Here we have 9 point defects in crystals that contain oxygen. For each one, the distance to the site's neighbours and change in volume per atom were calculated with r2SCAN+D3(BJ) in GPAW.

| crystal | crystal structure | defect | mean distance to neighbours (Å) | change in volume (%) |
|---|---|---|---|---|
| Ba2PbO4 | I4/mmm | 25% Cl | 2.603 | 29.21 |
| GeO2 | rutile | 25% F | 2.233 | 15.18 |
| MgO | rock salt | 25% F | 2.178 | 12.31 |
| GaInO3 | R3c | 25% Pb | 2.330 | 1.98 |
| ZrO2 | CdI2 type | 16.7% N | 2.188 | 0.58 |
| BiIO | P4/nmm | Sn-doped, cell of 24 atoms | 2.192 | −1.03 |
| ZnSn7O8 | Pmm2 | 12.5% N | 2.184 | −2.88 |
| PbO | P4/nmm | 25% Ag | 2.127 | −4.21 |
| SnO | P4/nmm | 25% Sb | 2.166 | −5.87 |

Ba2PbO4 with 25% Cl has the largest distance to the site's neighbours here, 2.603 Å. PbO with 25% Ag has the smallest, 2.127 Å. The distance to the site's neighbours and the change in volume per atom tend to move together. A larger distance to the site's neighbours usually comes with a larger change in volume per atom. There can be exceptions.

Sn-doped BiIO and MgO with 25% F break the pattern. The distance to the site's neighbours of Sn-doped BiIO is larger: 2.192 Å against 2.178 Å. But its change in volume per atom is smaller: −1.03 % against 12.31 %. MgO with 25% F and ZnSn7O8 with 12.5% N almost match in distance to the site's neighbours: 2.178 Å against 2.184 Å. In change in volume per atom they differ clearly: 12.31 % against −2.88 %.